We calculate the minimum direct gap, lattice parameter a and density of 11 crystals of space group I-4m2 with revTPSS in VASP, and the following table reports the results. The column of mean atomic masses follows from the formulas and owes nothing to the calculations.

```
crystal    minimum direct gap (eV)  a (Å)  density (g/cm³)  mean atomic mass (u)
AlIn4Sb5                      0.15   4.59              5.4                109.51
AlIn2As3                      0.48   4.22              5.0                 80.23
GaIn2As2P                     0.18   4.17              5.2                 80.03
AlIn4P5                       1.07   4.12              4.3                 64.11
AlIn2P3                       1.40   4.07              4.0                 58.26
Al2InAsP2                     1.84   4.02              3.7                 50.94
SiGe5                         0.50   4.00              4.8                 65.21
SiGe4                         0.32   3.99              4.7                 63.72
Ga2CuPS2                      0.52   3.78              4.3                 49.68
AlIn2N3                       0.33   3.38              6.0                 49.77
AlB2PN2                       1.22   2.98              3.2                 17.93
```

Al2InAsP2 shows the largest minimum direct gap in the table (1.84 eV), while AlIn4Sb5 shows the smallest (0.15 eV). Crystals with a higher density mostly have a smaller minimum direct gap.

Compare AlIn2As3 with SiGe4. The density of AlIn2As3 is higher (5.0 g/cm³ against 4.7 g/cm³), while its minimum direct gap is larger (0.48 eV against 0.32 eV). A mean minimum direct gap of 1.04 eV characterizes the 6 crystals that contain phosphorus, compared with 0.36 eV for the others.